# Crystals of space group Pmc2_1 and their shear modulus, transverse speed of sound and volume per atom

This table covers 11 crystals of space group Pmc2_1. For each crystal it gives the shear modulus, transverse speed of sound and volume per atom. The values come from calculations with PET-OMat-S in UPET.

\begin{tabular}{lrrr}
\hline
crystal & shear modulus (GPa) & transverse speed of sound (km/s) & volume per atom (Å³) \\
\hline
Ta2NbN3 & 173.38 & 3.83 & 11.6 \\
NiIrSi2 & 81.90 & 2.93 & 13.3 \\
NiPdPtSi & 44.40 & 1.96 & 14.0 \\
TaSbO5 & 71.18 & 3.33 & 14.1 \\
VPdSi2 & 63.04 & 3.20 & 14.4 \\
PdIrSi2 & 79.95 & 2.83 & 14.8 \\
Ta2SiGe & 67.04 & 2.37 & 16.1 \\
PdIrGe2 & 61.31 & 2.33 & 16.3 \\
ZrPdSi2 & 46.71 & 2.70 & 16.5 \\
TiWO5 & 11.37 & 1.61 & 16.8 \\
AlGaSbN & 26.65 & 2.27 & 18.6 \\
\hline
\end{tabular}

No crystal in the table has a volume per atom above that of AlGaSbN, which is 18.6 Å³. No crystal has one below that of Ta2NbN3, which is 11.6 Å³. The volume per atom and the shear modulus tend to move in opposite directions. There may be exceptions. Not every pair follows the trend. For Ta2SiGe, the volume per atom is 16.1 Å³ and the shear modulus is 67.04 GPa. For NiPdPtSi, they are 14.0 Å³ and 44.40 GPa. So Ta2SiGe has the larger volume per atom but the higher shear modulus.